## Computed volume per atom and band gap for crystals that contain oxygen

The volume per atom and band gap of 11 crystals that contain oxygen were calculated with PBE in VASP, and the results are collected in the following table.

```
crystal            volume per atom (Å³)  band gap (eV)
NbSi2O6 (C222)                   16.715          0.000
ZnCdO2 (P-6m2)                   14.209          0.000
Y2ZrHfO7 (Imma)                  13.252          3.064
CaCO3 (R-3c)                     12.713          5.017
In2Sn2O7 (Fd-3m)                 12.710          0.264
Cu3AgO8 (Amm2)                   11.847          0.000
TiSn3O8 (R-3)                    11.096          1.753
Zn2Al2GaInO8 (Cm)                11.095          1.760
ZnAl2O4 (R3m)                    10.077          2.589
Mg2ZnO3 (C2/c)                    9.789          2.457
Li4Co3RuO8 (R-3m)                 8.616          0.000
```

The band gap shows no systematic dependence on the volume per atom for these crystals. With PBE, calculated band gaps are usually smaller than the measured values. Compared with measurement, PBE usually yields slightly larger volumes and hence slightly lower densities. Not all of these crystals are necessarily makeable, and calculations of this kind do not decide the matter. Some exist only on paper.